How gallium-doped crystals differ in maximum gap near the Fermi level, distance to the site's neighbours and change in volume per atom

Calculations with r2SCAN in the unnamed plane-wave code give the maximum gap near the Fermi level, distance to the site's neighbours and change in volume per atom of 13 gallium-doped crystals, collected in the table below.

| crystal | crystal structure | defect | max. gap near the Fermi level (eV) | mean distance to neighbours (Å) | change in volume (%) |
|---|---|---|---|---|---|
| BN | wurtzite | Ga-doped, cell of 72 atoms | 5.71 | 1.7916 | 2.3 |
| Zn2CdO3 | Cmc2_1 | Ga-doped, cell of 24 atoms | 0.54 | 1.8826 | 0.4 |
| MgZnO2 | Cmmm | Ga-doped, +1.6% biaxial strain in the (001) plane, cell of 32 atoms | 2.28 | 1.8897 | 0.5 |
| AlN | wurtzite | Ga-doped, +2.4% biaxial strain in the (0001) plane, cell of 72 atoms | 4.25 | 1.9666 | 0.2 |
| SiC | P6_3mc | Ga-doped, cell of 32 atoms | 2.31 | 1.9937 | 1.2 |
| MgZn4O5 | I4/mmm | Ga-doped, cell of 50 atoms | 1.79 | 2.0334 | 1.0 |
| MgSiP2 | I-42d | Ga-doped, cell of 64 atoms | 1.57 | 2.3478 | 0.4 |
| InAgSe2 | I-42d | Ga-doped, cell of 40 atoms | 0.43 | 2.4320 | -1.2 |
| ZnGeAs2 | I-42d | Ga-doped, cell of 40 atoms | 0.65 | 2.4412 | -0.2 |
| CdSe | zinc blende | Ga-doped, cell of 32 atoms | 0.93 | 2.4798 | -0.2 |
| AlAgTe2 | I-42d | Ga-doped, cell of 32 atoms | 1.47 | 2.6428 | 0.0 |
| Zn4BeTe2Se3 | Imm2 | Ga-doped, cell of 30 atoms | 1.27 | 2.6510 | 1.4 |
| In2CdTe4 | I-4 | Ga-doped, cell of 35 atoms | 1.18 | 2.7047 | -0.6 |

By and large, the larger the change in volume per atom, the larger the maximum gap near the Fermi level. The tendency has exceptions, among them Ga-doped Zn4BeTe2Se3 and Ga-doped AlN. Although the change in volume per atom of Ga-doped Zn4BeTe2Se3 is larger, at 1.4 % against 0.2 %, its maximum gap near the Fermi level is smaller: 1.27 eV against 4.25 eV. Ga-doped BN tops the list for change in volume per atom with 2.3 %, while Ga-doped InAgSe2 comes last with -1.2 %.